Below are the outward shift of the neighbours and maximum shift of a host atom for 10 zinc vacancies. All values are my own calculations, done with SevenNet-0 in SevenNet.

```
crystal,crystal structure,defect,mean outward shift of neighbours (Å),max. shift of a host atom (Å)
MgZnO2,Cm,"Zn vacancy, +3% biaxial strain in the (11-20) plane, cell of 31 atoms",0.38,0.53
MgZn5O6,Cm,"Zn vacancy (site 2 of 5), cell of 35 atoms",0.31,0.63
Mg2Zn3O5,R3m,"Zn vacancy (site 2 of 3), cell of 29 atoms",0.29,0.33
MgZn2Cd3Se2S4,P3m1,"Zn vacancy (next to 4 S), cell of 35 atoms",0.24,0.36
Mn2ZnO4,I4_1/amd,"Zn vacancy, cell of 27 atoms",0.21,0.37
MgZn3O4,Pm-3m,"Zn vacancy, cell of 31 atoms",0.14,0.15
ZnCd3S4,P-43m,"Zn vacancy, cell of 31 atoms",-0.05,0.08
ZnCd2Te3,P3m1,"Zn vacancy (site 2 of 2), cell of 35 atoms",-0.08,0.34
Zn2CdSe3,P3m1,"Zn vacancy (site 2 of 2), cell of 23 atoms",-0.11,0.20
Zn2TeSe,P3m1,"Zn vacancy (next to 1 Se and 3 Te), cell of 35 atoms",-0.24,0.28
```

Of all entries, the Zn vacancy in MgZnO2 comes out with the largest outward shift of the neighbours (0.38 Å). The smallest outward shift of the neighbours is that of the Zn vacancy in Zn2TeSe, at −0.24 Å. As a rule in this table, a larger maximum shift of a host atom goes together with a larger outward shift of the neighbours. An exception is the Zn vacancy in Zn2TeSe: its maximum shift of a host atom is larger than that of the Zn vacancy in ZnCd3S4 (0.28 Å against 0.08 Å), yet its outward shift of the neighbours is smaller (−0.24 Å against −0.05 Å). The Zn vacancy in Mn2ZnO4 and the Zn vacancy in Mg2Zn3O5 also go against the trend: the Zn vacancy in Mn2ZnO4 has the larger maximum shift of a host atom (0.37 Å against 0.33 Å), yet its outward shift of the neighbours is smaller, 0.21 Å against 0.29 Å for the Zn vacancy in Mg2Zn3O5. Mean outward shift of the neighbours: 0.27 Å for the 5 crystals that contain magnesium, −0.05 Å for the others.